The table lists the shear modulus and elastic constant C13 of 15 crystals that contain indium. All values were calculated with PBEsol in Quantum ESPRESSO.

| crystal | structure | shear modulus (GPa) | C13 (GPa) |
|---|---|---|---|
| AlInSbP | P3m1 | 25.74 | 32.4 |
| AlGaIn2Sb4 | P-42m | 23.74 | 35.1 |
| GaInAsP | R3m | 36.44 | 36.3 |
| InCdAsS | R3m | 22.06 | 37.0 |
| GaInAs2 | I-42d | 33.18 | 47.3 |
| AlInS3 | P6_3/mmc | 32.75 | 48.2 |
| In5As2P3 | I-4m2 | 29.80 | 48.8 |
| LiInO2 | P4_12_12 | 22.18 | 53.4 |
| AlIn2AsP2 | I-4m2 | 33.35 | 54.0 |
| InNi | P6/mmm | 57.63 | 61.8 |
| AlIn2As3 | P-3m1 | 24.90 | 64.9 |
| InB3P4 | P-4m2 | 82.50 | 78.3 |
| AlGa3In2N6 | P31m | 85.45 | 95.6 |
| AlIn2N3 | P-3m1 | 117.18 | 96.4 |
| GaInN2 | I-42d | 74.95 | 132.9 |

The shear modulus and the elastic constant C13 tend to go together. A higher shear modulus mostly comes with a higher elastic constant C13. An exception appears with GaInAsP and AlIn2As3. Of the two, GaInAsP has the higher shear modulus: 36.44 GPa versus 24.90 GPa. Its elastic constant C13, however, is lower: 36.3 GPa versus 64.9 GPa.